The table listed the elastic constant C11, density and elastic constant C12 of 7 crystals that contain calcium, calculated with r2SCAN in VASP 6.6.1.

```
crystal           structure  C11 (GPa)  density (g/cm³)  C12 (GPa)
K5Ca2P3              I4/mmm      49.86             1.96      15.73
Ca6SiGeN2             Fm-3m     110.12             2.78      37.07
CaAs2C                 R-3m      32.19             2.79      22.64
CaMgFeH6              F-43m     160.29             2.81      28.60
CaMg2Sb2              P-3m1      86.74             3.87      29.29
CaMoO3     cubic perovskite     389.44             5.02     115.21
CaCdPd2             Heusler      83.86             8.00      90.03
```

The crystals with the higher density generally also had the higher elastic constant C12. Not every crystal followed this tendency. CaMgFeH6, with a density of 2.81 g/cm³, had a higher density than Ca6SiGeN2 (2.78 g/cm³), yet its elastic constant C12 of 28.60 GPa was lower than the 37.07 GPa of Ca6SiGeN2. CaCdPd2 showed the highest density in the table (8.00 g/cm³), while the lowest density, 1.96 g/cm³, was found for K5Ca2P3.